# Shear modulus and elastic constant C12 of selected crystals of space group P3m1 that contain carbon

The following table summarizes calculated shear modulus and elastic constant C12 for 20 crystals of space group P3m1 that contain carbon. The calculations employed PET-MAD-S 1.6 as implemented in UPET 0.3.1.

```json
[
  {"crystal": "Si4SnC3", "shear modulus (GPa)": 92.8, "C12 (GPa)": 88},
  {"crystal": "BaCd2TeC", "shear modulus (GPa)": 26.1, "C12 (GPa)": 32},
  {"crystal": "NbSi3Ge2C2", "shear modulus (GPa)": 45.4, "C12 (GPa)": 70},
  {"crystal": "Nb5MoAs3C3", "shear modulus (GPa)": 94.6, "C12 (GPa)": 118},
  {"crystal": "NbSiGe2Sn2C2", "shear modulus (GPa)": 39.3, "C12 (GPa)": 43},
  {"crystal": "ZrNbCN", "shear modulus (GPa)": 163.0, "C12 (GPa)": 148},
  {"crystal": "TiNbCN", "shear modulus (GPa)": 133.2, "C12 (GPa)": 89},
  {"crystal": "Ti3Nb3Al2C4", "shear modulus (GPa)": 134.0, "C12 (GPa)": 95},
  {"crystal": "Si3Ge2PbC2", "shear modulus (GPa)": 45.6, "C12 (GPa)": 59},
  {"crystal": "MoSi3C4", "shear modulus (GPa)": 125.3, "C12 (GPa)": 111},
  {"crystal": "Si5Ge6C", "shear modulus (GPa)": 52.2, "C12 (GPa)": 57},
  {"crystal": "ZrHfW2C2", "shear modulus (GPa)": 79.2, "C12 (GPa)": 118},
  {"crystal": "Nb2Mo2CN3", "shear modulus (GPa)": 182.8, "C12 (GPa)": 157},
  {"crystal": "Si5C", "shear modulus (GPa)": 62.8, "C12 (GPa)": 54},
  {"crystal": "NbWSiC", "shear modulus (GPa)": 139.9, "C12 (GPa)": 144},
  {"crystal": "Si2Ge2SnC", "shear modulus (GPa)": 54.5, "C12 (GPa)": 52},
  {"crystal": "HfNbCN", "shear modulus (GPa)": 169.7, "C12 (GPa)": 158},
  {"crystal": "K2Sn2CS", "shear modulus (GPa)": 18.4, "C12 (GPa)": 17},
  {"crystal": "TaNb2Si3C6", "shear modulus (GPa)": 114.3, "C12 (GPa)": 106},
  {"crystal": "Nb4CN3", "shear modulus (GPa)": 21.3, "C12 (GPa)": 196}
]
```

With some exceptions, the crystals with a higher shear modulus also show a higher elastic constant C12. One departure from the trend concerns TiNbCN and Nb4CN3: the shear modulus of TiNbCN is higher (133.2 GPa versus 21.3 GPa), yet its elastic constant C12 (89 GPa) is lower than that of Nb4CN3 (196 GPa). Descending one group of the periodic table, as in TiNbCN 133.2 GPa, ZrNbCN 163.0 GPa, HfNbCN 169.7 GPa, the shear modulus rises monotonically.